# Values of mean nearest-neighbour distance, density, transverse speed of sound and minimum optical phonon frequency calculated for crystals that contain iridium

For 10 crystals that contain iridium, the mean nearest-neighbour distance, density, transverse speed of sound and minimum optical phonon frequency given below were calculated with PET-OMat-S in UPET.

```
crystal             mean nearest-neighbour distance (Å)  density (g/cm³)  transverse speed of sound (km/s)  min. optical phonon at Γ (cm⁻¹)
TaVIr2 (P4/mmm)                                   2.687            17.08                              2.65                               85
Ta5NbPtIr (Pmm2)                                  2.651            16.55                              2.44                               82
TaCo4Ir2W (Amm2)                                  2.579            15.74                              3.02                               91
Pd3Ir (P-3m1)                                     2.750            14.12                              2.08                               56
CoIrSiGe (Pmm2)                                   2.403            10.90                              2.59                              107
Pd5IrSi2Ge (Amm2)                                 2.455            10.59                              2.11                               52
Mn6PtIrN2 (P4/mmm)                                2.097            10.51                              2.37                               72
Ti2MnIr (P4/mmm)                                  2.606            10.13                              3.11                              162
NiIrSi2 (Pmm2)                                    2.378             9.97                              2.93                              117
Ti2PdIrSi4 (Pm)                                   2.445             7.17                              2.34                               72
```

Ordered by transverse speed of sound, the crystals fall roughly into the same order of minimum optical phonon frequency. One departure from this trend concerns TaVIr2 and CoIrSiGe. Although the transverse speed of sound of TaVIr2 is higher (2.65 km/s versus 2.59 km/s), its minimum optical phonon frequency is lower (85 cm⁻¹ versus 107 cm⁻¹). The lowest transverse speed of sound, 2.08 km/s, belongs to Pd3Ir, and the highest, 3.11 km/s, to Ti2MnIr. Splitting the table into the 3 crystals that contain palladium and the rest gives a mean transverse speed of sound of 2.18 km/s for the first group and 2.73 km/s for the second.